## Results: volume per atom and band gap for crystals of three elements

The table below lists the volume per atom and band gap of 9 crystals of three elements, which I calculated with PBE+U in VASP.

| crystal | volume per atom (Å³) | band gap (eV) |
|---|---|---|
| KPd2As2 (P4/mmm) | 21.07 | 0.0 |
| Zn4Se3O (R3m) | 20.19 | 0.2 |
| LaPd2As2 (P4/mmm) | 20.18 | 0.0 |
| Ti4TeSe3 (P-6m2) | 18.89 | 0.0 |
| La2CuO4 (I4/mmm) | 14.55 | 0.0 |
| RbNiF3 (cubic perovskite) | 13.96 | 5.5 |
| ZrMnO3 (R-3) | 12.63 | 3.6 |
| CaTiO3 (P4mm) | 12.16 | 2.4 |
| TiMnO3 (R-3) | 11.46 | 2.8 |

On the whole, the volume per atom is smaller where the band gap is larger. One pair that does not fit is Zn4Se3O (band gap 0.2 eV, volume per atom 20.19 Å³) and La2CuO4 (band gap 0.0 eV, volume per atom 14.55 Å³). The band gap of Zn4Se3O is larger, and still its volume per atom is larger. RbNiF3 and CaTiO3 also go against the trend: RbNiF3 has the larger band gap (5.5 eV against 2.4 eV), yet its volume per atom is larger, 13.96 Å³ against 12.16 Å³ for CaTiO3.